## The distance to the site's neighbours and change in volume per atom of point defects in crystals that contain indium from calculations

We use the unnamed code with PBEsol to calculate the distance to the site's neighbours and change in volume per atom of 13 point defects in crystals that contain indium. The table shows the results.

```
crystal	crystal structure	defect	mean distance to neighbours (Å)	change in volume (%)
In4SbAsP2	Cm	Ge-doped, cell of 32 atoms	2.610	-1.375
InSn	CsCl type	Ge-doped, cell of 32 atoms	3.039	-0.946
GaInO3	P6_3/mmc	12.5% Al	1.881	-0.691
GaInSb2	C2	16.7% Se	2.680	-0.587
GaIn4Sb5	R3m	Cd-doped, cell of 30 atoms	2.771	-0.445
In3Ni5AgAu7	Amm2	As-doped, cell of 32 atoms	2.841	-0.327
In7SbAs6	R3m	4.76% Hg	2.628	-0.209
In4Te3	R-3m	Pb-doped, cell of 28 atoms	3.182	1.197
ScAl2InN4	I-4	Y-doped, cell of 32 atoms	2.207	1.497
In2NiAu	C2/m	16.7% Pt	2.770	1.506
CuInS2	I-42d	25% Pt	2.347	1.541
InCuSe2	I-42d	Bi-doped, cell of 32 atoms	2.814	1.543
Al2In3As2P3	R3m	16.7% Te	2.784	1.861
```

The distance to the site's neighbours does not follow the change in volume per atom in any clear way here.